This section treats 10 crystals that contain phosphorus. The table gives their band gap, density and mean nearest-neighbour distance, each computed with revTPSS in VASP 6.6.1.

| crystal | band gap (eV) | density (g/cm³) | mean nearest-neighbour distance (Å) |
|---|---|---|---|
| K4ZnP2 (R-3m) | 1.16 | 2.0 | 2.83 |
| AlP (R-3m) | 0.73 | 2.3 | 2.31 |
| Al5As4P (R3m) | 1.40 | 3.4 | 2.43 |
| B4AsP3 (Amm2) | 1.01 | 3.6 | 1.97 |
| AlInP2 (P3m1) | 1.52 | 3.7 | 2.42 |
| SrZn2P2 (P-3m1) | 0.78 | 4.6 | 2.57 |
| In2SbP (P3m1) | 0.00 | 5.2 | 2.64 |
| In2PN (P-4m2) | 0.00 | 5.6 | 2.31 |
| In4BiSbP2 (Pmm2) | 0.00 | 5.7 | 2.67 |
| InAuP2 (P-4m2) | 0.00 | 7.1 | 2.45 |

The table shows a general tendency for the band gap to drop as the density grows. Compare AlInP2 with AlP. The density of AlInP2 is higher (3.7 g/cm³ against 2.3 g/cm³), while its band gap is larger (1.52 eV against 0.73 eV).